# Band gaps of crystals that contain cadmium

Using FLEUR MaX-R8.1 at the PBEsol level, we obtain the band gaps for 10 crystals that contain cadmium. The table below summarizes them. We take the crystal structures from relaxations carried out beforehand with r2SCAN. The mean atomic mass does not come from the calculations. It follows directly from the formula.

```
crystal,structure,mean atomic mass (u),band gap (eV)
Cd7Ge,P4/mmm,107.44,0.000
CdCu2SnS4,I-42m,60.81,0.000
CdPt,P4/mmm,153.75,0.000
CsCdI3,cubic perovskite,125.20,0.000
Ba2CdN2,I4/mmm,83.02,0.394
AlCdNO,Pmc2_1,42.35,0.723
Mg2Zn3CdO6,Pmmm,37.76,0.880
ZnCd2S3,P3m1,64.40,1.092
CdF2,rutile,50.14,2.754
CdF2,fluorite,50.14,2.922
```

Crystals with a higher mean atomic mass mostly have a smaller band gap. Compare CdF2 (fluorite) with Mg2Zn3CdO6. The mean atomic mass of CdF2 (fluorite) is higher (50.14 u against 37.76 u), while its band gap is larger (2.922 eV against 0.880 eV).